**Point defects in crystals that contain arsenic: change in volume per atom and distance to the site's neighbours**

Using UPET with PET-OMat-S, we calculated the change in volume per atom and distance to the site's neighbours of 9 point defects in crystals that contain arsenic. The results are tabulated here.

| crystal | crystal structure | defect | change in volume (%) | mean distance to neighbours (Å) |
|---|---|---|---|---|
| In4AsP3 | Pm | N-doped, cell of 32 atoms | -2.9 | 2.26 |
| Al2GaAsP2 | I-4m2 | 5.56% Pb | 1.2 | 2.65 |
| Ga8As7P | Pm | 6.25% Sn | 2.0 | 2.62 |
| Al5In2As4P3 | R3m | Sb-doped, cell of 42 atoms | 1.2 | 2.68 |
| FeReAs | P-62m | 16.7% Ni | 0.2 | 2.66 |
| Fe2PbAs2H2O10 | C2/m | 25% Pt | 1.4 | 2.03 |
| FeNiAs4 | R-3m | Ru-doped, cell of 24 atoms | 1.6 | 2.56 |
| GaInAsP | Pmm2 | C-doped, cell of 32 atoms | -3.0 | 2.15 |
| GaMo6As | Pm-3 | Sn-doped, cell of 32 atoms | 1.3 | 2.83 |

Changes in volume per atom range from -3.0 % for C-doped GaInAsP to 2.0 % for Ga8As7P with 6.25% Sn. Within this table, distance to the site's neighbours gives little indication of change in volume per atom. On average, change in volume per atom is -1.6 % for the 3 crystals that contain indium and 1.3 % for the rest.